The table lists the volume per atom and density of 12 crystals of two elements, calculated with PBEsol in VASP. Mean atomic mass comes from the formula alone, not from the calculations.

| crystal | volume per atom (Å³) | density (g/cm³) | mean atomic mass (u) |
|---|---|---|---|
| Ga3Tl5 (C2/m) | 24.868 | 10.28 | 153.88 |
| NiHg (CsCl type) | 14.869 | 14.48 | 129.64 |
| Rh3Te4 (C2/m) | 21.421 | 9.07 | 117.02 |
| ZrTe2 (Pa-3) | 29.316 | 6.54 | 115.47 |
| RuSn2 (rutile) | 23.393 | 8.01 | 112.83 |
| Ti2Ir (I4/mcm) | 16.462 | 9.68 | 95.98 |
| NbAs (I4_1md) | 17.149 | 8.13 | 83.91 |
| Cu3Ru2 (R-3m) | 12.467 | 10.46 | 78.56 |
| CuBr (Pa-3) | 19.439 | 6.13 | 71.72 |
| FeAs (zinc blende) | 17.312 | 6.27 | 65.38 |
| Ge3C (P3m1) | 16.972 | 5.62 | 57.48 |
| CaC2 (P4_2/mnm) | 16.826 | 2.11 | 21.37 |

Crystals with a higher mean atomic mass mostly have a higher density as well. The tendency fails for ZrTe2 and Cu3Ru2. Although ZrTe2 has the higher mean atomic mass (115.47 u against 78.56 u), its density is lower (6.54 g/cm³ against 10.46 g/cm³).

More room per atom (29.316 Å³ for ZrTe2, 12.467 Å³ for Cu3Ru2) makes ZrTe2 the less dense of the two, even though its atoms are heavier. The highest density in the table belongs to NiHg (14.48 g/cm³), the lowest to CaC2 (2.11 g/cm³).